### Crystals of space group Cm that contain sulfur, calculated formation energy and band gap

For 19 crystals of space group Cm that contain sulfur, formation energy and band gap were calculated with PBEsol using GPAW. The results are listed below.

| crystal | formation energy (eV/atom) | band gap (eV) |
|---|---|---|
| Pt6Te5S | -0.34 | 0.000 |
| Hf4Te3S5 | -1.28 | 0.000 |
| AlGa3Te2S4 | -0.64 | 1.938 |
| MgZnCd2S4 | -0.87 | 1.600 |
| Ge3Te2S | -0.15 | 0.433 |
| Ag2HgSnSe3S | -0.22 | 0.000 |
| Sn5Pb5Te4S6 | -0.40 | 0.000 |
| Zn4SeS3 | -0.78 | 1.773 |
| Nb5TeSeS2 | -0.83 | 0.000 |
| Sn4Se5S3 | -0.38 | 0.253 |
| ZrPtTe2S2 | -0.76 | 0.000 |
| Zr4TeSe2S5 | -1.44 | 0.000 |
| Mn2TeS | -0.22 | 0.164 |
| Cu2TeS | -0.10 | 0.000 |
| Cd3Cu3SeS5 | -0.34 | 0.000 |
| SnPb4TeS4 | -0.48 | 0.189 |
| Na2MgSnSe3S | -0.86 | 0.958 |
| Sn4Te2SeS5 | -0.33 | 0.000 |
| Cd6Te2SeS3 | -0.52 | 0.502 |

Cu2TeS has the highest formation energy, -0.10 eV/atom, and Zr4TeSe2S5 the lowest, -1.44 eV/atom. No clear link between band gap and formation energy appears in these data. Measured band gaps are usually larger than those calculated with PBEsol.